**Table of densities for crystals that contain thallium**

The table holds calculated densities. It covers 9 crystals that contain thallium. The method is PBEsol, and the program is VASP. Unlike the other columns, the mean atomic mass needs no calculation. It is fixed by the formula.

```
crystal,structure,mean atomic mass (u),density (g/cm³)
LaTl3,Cu3Au type,188.01,11.35
TlBi2,P6/mmm,207.45,11.25
TlSn,P4/mmm,161.54,9.77
TlBr,CsCl type,142.14,7.87
LaTlS2,P4/mmm,101.85,6.57
ZnTlBr3,cubic perovskite,101.89,6.23
LiTlSe2,P-4m2,92.32,5.76
LiTlS2,P-4m2,68.86,4.94
ScTlH6,Fm-3m,31.92,3.56
```

The density ranges from 3.56 g/cm³ for ScTlH6 to 11.35 g/cm³ for LaTl3. The densities mostly follow the mean atomic masses. A crystal with a higher mean atomic mass usually has a higher density. Compare TlBi2 with LaTl3. The mean atomic mass of TlBi2, 207.45 u, is higher than the 188.01 u of LaTl3. The density of TlBi2, 11.25 g/cm³, is lower than the 11.35 g/cm³ of LaTl3. This goes against the tendency. To obtain density, divide the mean atomic mass by the volume per atom. Mass is in u and volume in Å³. The factor 1.6605 converts the result to g/cm³.